The 6 crystals that contain scandium in this table are compared by density, minimum optical phonon frequency and mean nearest-neighbour distance. The calculations used PBEsol+U and were run in the unnamed plane-wave code.

| crystal | structure | density (g/cm³) | min. optical phonon at Γ (cm⁻¹) | mean nearest-neighbour distance (Å) |
|---|---|---|---|---|
| LiScO2 | R-3m | 2.8 | −131.19 | 1.851 |
| ScAuO2 | P6_3/mmc | 8.4 | 46.61 | 2.048 |
| RbScO2 | P6_3/mmc | 4.2 | −107.75 | 2.234 |
| CuScO2 | P6_3/mmc | 4.6 | 45.75 | 1.906 |
| ScAuO2 | R-3m | 8.4 | 111.22 | 2.048 |
| LiScO2 | P6_3/mmc | 2.8 | −131.06 | 1.851 |

ScAuO2 (R-3m) has the highest minimum optical phonon frequency in the table (111.22 cm⁻¹). The lowest minimum optical phonon frequency is found for LiScO2 (R-3m) (−131.19 cm⁻¹). There is a general tendency for the density to be higher where the minimum optical phonon frequency is higher. Although the minimum optical phonon frequency of ScAuO2 (P6_3/mmc) (46.61 cm⁻¹) is close to that of CuScO2 (45.75 cm⁻¹), the density of ScAuO2 (P6_3/mmc) is 8.4 g/cm³, clearly different from the 4.6 g/cm³ of CuScO2. Negative entries in the phonon table stand for imaginary frequencies, which indicate that the structure is unstable in the given form.